Computed maximum gap near the Fermi level and maximum atomic spin moment for a set of point defects in crystals that contain lithium

Listed below are 8 point defects in crystals that contain lithium with their maximum gap near the Fermi level and maximum atomic spin moment, calculated in GPAW 26.7.0 at the WC level. The structures used here come from a prior relaxation with PBEsol.

```
crystal    crystal structure                                                                defect  max. gap near the Fermi level (eV)  max. spin moment of an atom (μB)
LiAlO2                  R-3m  P-doped, −0.75% biaxial strain in the (0001) plane, cell of 28 atoms                               4.197                             0.261
Li2ZrTeO6                 R3                                   Zr-on-Te antisite, cell of 40 atoms                               2.784                             0.203
Li3BS3                  Pnma                            Li vacancy (site 2 of 2), cell of 27 atoms                               2.757                             0.149
Li5AgCl6               P-3m1                                            Se-doped, cell of 48 atoms                               2.611                             0.294
Li2H2SeO5               P2_1                                                                 10% N                               2.515                             0.299
LiTaO3                  Cmcm                                            Mo-doped, cell of 30 atoms                               2.236                             0.772
LiVF3                    R3c                                                              12.5% Ti                               0.608                             2.593
LiAuO2                  C2/c                                                                25% Co                               0.236                             1.556
```

Of all entries, LiVF3 with 12.5% Ti has the largest maximum atomic spin moment (2.593 μB) and the Li vacancy in Li3BS3 the smallest maximum atomic spin moment (0.149 μB). In most cases, a larger maximum gap near the Fermi level goes with a smaller maximum atomic spin moment. Compared with the Li vacancy in Li3BS3, P-doped LiAlO2 has a larger maximum gap near the Fermi level (4.197 eV against 2.757 eV) but a maximum atomic spin moment that is larger (0.261 μB against 0.149 μB). This pair runs against the tendency.